## Films that contain oxygen, calculated band gap, surface energy, ionisation energy and electron affinity

The table lists 14 films that contain oxygen with their band gap, surface energy, ionisation energy and electron affinity, calculated with r2SCAN in GPAW 26.7.0.

```
crystal       crystal structure    film  band gap (eV)  surface energy (J/m²)  ionisation energy (eV)  electron affinity (eV)
BaO2(110)                I4/mmm  16.0 Å            2.6                  0.487                    3.31                   0.665
NaCNO(11-20)                R3m   5.2 Å            5.1                  0.276                    6.23                   1.181
SrSO3(010)               P2_1/m  10.5 Å            4.5                  0.652                    5.96                   1.459
HfO2(100)              P4_2/nmc   8.8 Å            3.7                  1.748                    5.33                   1.603
YClO(100)                P4/nmm   5.8 Å            4.4                  0.980                    6.25                   1.849
Hf2N2O(100)                C2/m  17.7 Å            2.4                  1.850                    4.98                   2.614
ZrGeO4(001)              I4_1/a  10.5 Å            4.4                  1.147                    7.83                   3.385
CaMoO4(001)              I4_1/a   8.5 Å            3.7                  0.557                    7.74                   4.037
TiO2(10-11)              P6_222   7.8 Å            3.9                  0.304                    8.24                   4.377
Ge2N2O(110)              Cmc2_1   4.9 Å            2.4                  1.479                    6.84                   4.409
LuVO4(001)               I4_1/a   5.5 Å            3.4                  0.832                    7.77                   4.418
CdO(001)              rock salt  11.8 Å            0.2                  0.790                    4.98                   4.782
Ag4WO4(001)              I4/mmm   7.3 Å            0.1                  0.561                    5.05                   4.896
SiGeO4(001)             P-42_1m  16.8 Å            1.6                  2.782                    6.64                   4.999
```

A larger electron affinity tends to go with a smaller band gap, though not in every case. An exception is ZrGeO4(001): its electron affinity is larger than that of BaO2(110) (3.385 eV against 0.665 eV), yet its band gap is larger (4.4 eV against 2.6 eV). The electron affinity ranges from 0.665 eV for BaO2(110) to 4.999 eV for SiGeO4(001).